Computed mean nearest-neighbour distance and surface energy for films with (001) faces

The table below lists the mean nearest-neighbour distance and surface energy of 9 films with (001) faces, all calculated with PET-OMAD-S in UPET 0.3.1.

| crystal | crystal structure | film | mean nearest-neighbour distance (Å) | surface energy (J/m²) |
|---|---|---|---|---|
| TiSe(001) | Pnma | 9.4 Å | 2.4770 | 1.03 |
| SrS(001) | rock salt | 12.1 Å | 2.9489 | 0.42 |
| CoSi(001) | P2_13 | 6.6 Å | 2.2782 | 2.20 |
| VSi2(001) | Fddd | 10.4 Å | 2.4422 | 2.18 |
| Cu(001) | fcc | 14.3 Å | 2.5044 | 1.88 |
| TiSi2(001) | Cmcm | 7.1 Å | 2.4593 | 1.86 |
| Ti2N(001) | rutile | 4.5 Å | 1.9402 | 2.74 |
| Cd(001) | I4/mmm | 10.1 Å | 2.9416 | 0.89 |
| BaF2(001) | Pnma | 8.0 Å | 2.5482 | 0.43 |

Crystals with a larger mean nearest-neighbour distance mostly show a lower surface energy, although not every pair need follow this. One exception is given by Cu(001) and TiSe(001): the mean nearest-neighbour distance is larger for Cu(001) (2.5044 Å) than for TiSe(001) (2.4770 Å), while the surface energy is higher for Cu(001) (1.88 J/m²) than for TiSe(001) (1.03 J/m²). The mean surface energy is 2.08 J/m² among the 3 entries that contain silicon and 1.23 J/m² among those that do not. Ti2N(001) has the highest surface energy in the table, at 2.74 J/m², and SrS(001) has the lowest surface energy, at 0.42 J/m². Although their mean nearest-neighbour distance is nearly identical, 2.4770 Å for TiSe(001) and 2.4422 Å for VSi2(001), the two differ clearly in surface energy, with 1.03 J/m² and 2.18 J/m².